Calculated Poisson's ratio, Young's modulus, band gap and mean nearest-neighbour distance in crystals of space group P-43m

This table covers 18 crystals of space group P-43m. For each crystal it gives Poisson's ratio, Young's modulus, band gap and mean nearest-neighbour distance, as calculated with r2SCAN in VASP 6.6.1.

| crystal | Poisson's ratio | Young's modulus (GPa) | band gap (eV) | mean nearest-neighbour distance (Å) |
|---|---|---|---|---|
| Si3GeC4 | 0.1631 | 444 | 2.0 | 1.9019 |
| B4P3N | 0.1254 | 440 | 0.7 | 1.7947 |
| Ga3AlN4 | 0.2585 | 291 | 2.8 | 1.9143 |
| Ge5C3 | 0.1888 | 256 | 0.0 | 2.0861 |
| AlIn3N4 | 0.3078 | 180 | 0.9 | 2.0078 |
| Ge7C | 0.2165 | 145 | 0.0 | 2.2356 |
| Si5Sn3 | 0.2280 | 115 | 0.7 | 2.4744 |
| Si3As4 | 0.2150 | 113 | 0.7 | 2.3984 |
| In4AsN3 | 0.3302 | 110 | 0.0 | 2.2599 |
| Si3Sb4 | 0.2593 | 68 | 0.0 | 2.6310 |
| Cu3AsSe4 | 0.3489 | 63 | 0.0 | 2.3950 |
| Mn3BeSe4 | 0.3325 | 62 | 1.1 | 2.3833 |
| Mg4Se3S | 0.3422 | 50 | 3.4 | 2.5074 |
| Mg3CdTe4 | 0.3396 | 37 | 2.4 | 2.8024 |
| Mg3HgTe4 | 0.3405 | 37 | 1.5 | 2.8021 |
| NbAg3S4 | 0.2966 | 30 | 1.9 | 2.4192 |
| Cd3PbTe4 | 0.4472 | 11 | 0.8 | 2.8947 |
| Ag4Br3Cl | 0.4708 | 6 | 1.5 | 2.6367 |

The Poisson's ratio ranges from 0.1254 for B4P3N to 0.4708 for Ag4Br3Cl. Where the Young's modulus is higher, the Poisson's ratio is usually lower. One exception is Cu3AsSe4. Its Young's modulus of 63 GPa exceeds the 30 GPa of NbAg3S4. Its Poisson's ratio, 0.3489, is nevertheless higher than the 0.2966 of NbAg3S4. The comparison of Ga3AlN4 with Si3As4 gives one more exception. The Young's modulus is 291 GPa for Ga3AlN4 and 113 GPa for Si3As4, so Ga3AlN4 has the higher value. The Poisson's ratio is 0.2585 for Ga3AlN4 and 0.2150 for Si3As4, which makes it higher for Ga3AlN4. In the table, 3 crystals contain germanium. Their mean Poisson's ratio is 0.1895, against 0.3095 for the rest.